# Computed mean nearest-neighbour distance and density for crystals of space group P3m1

Listed below are 15 crystals of space group P3m1 together with their mean nearest-neighbour distance and density. These values were obtained from calculations with PBEsol performed in GPAW 26.7.0. The column for the mean atomic mass was determined by the formula of each compound, not by the calculations.

| crystal | mean nearest-neighbour distance (Å) | mean atomic mass (u) | density (g/cm³) |
|---|---|---|---|
| AlIn2AsP2 | 2.4726 | 65.58 | 4.446 |
| AlGaIn4Sb2As4 | 2.5772 | 91.60 | 5.369 |
| Zr2HfSiC4 | 2.0663 | 54.63 | 6.234 |
| MgZn3SeS3 | 2.3453 | 49.45 | 3.942 |
| Zn3Hg3Te5Se | 2.6528 | 126.24 | 6.964 |
| Al4GaInAs6 | 2.4766 | 61.83 | 4.321 |
| CaSn2BiAs | 2.9667 | 112.28 | 6.215 |
| NaCuCl2 | 2.3846 | 39.36 | 2.860 |
| Mn2PBr | 2.3229 | 55.19 | 4.801 |
| Mg2Cu4Se3S3 | 2.3217 | 52.99 | 4.373 |
| Nb3Al3C4 | 2.1016 | 40.77 | 5.472 |
| Zn2HgSeS2 | 2.3883 | 79.07 | 5.891 |
| NiIr2Mo2Si4 | 2.3918 | 83.04 | 9.057 |
| Cd4Hg2Se3S3 | 2.5636 | 98.66 | 6.154 |
| GaIn5Sb6 | 2.7694 | 114.53 | 5.711 |

The highest density in the table was found for NiIr2Mo2Si4 (9.057 g/cm³), the lowest for NaCuCl2 (2.860 g/cm³). A tendency was apparent for the mean atomic mass to be higher in crystals whose density was higher. This did not hold for Zr2HfSiC4 and AlGaIn4Sb2As4. The density of Zr2HfSiC4, 6.234 g/cm³, exceeded that of AlGaIn4Sb2As4, 5.369 g/cm³, but the mean atomic mass of Zr2HfSiC4 was lower, at 54.63 u against 91.60 u. Although its atoms were heavier, AlGaIn4Sb2As4 was the less dense of the two because they took up more room, with a volume per atom of 28.3 Å³ against 14.6 Å³ for Zr2HfSiC4. The density was almost equal for AlGaIn4Sb2As4 (5.369 g/cm³) and Nb3Al3C4 (5.472 g/cm³), whereas the mean atomic mass was 91.60 u for the former and 40.77 u for the latter.

Calculations of this kind did not establish whether all of these crystals could be made, and some of them existed only on paper.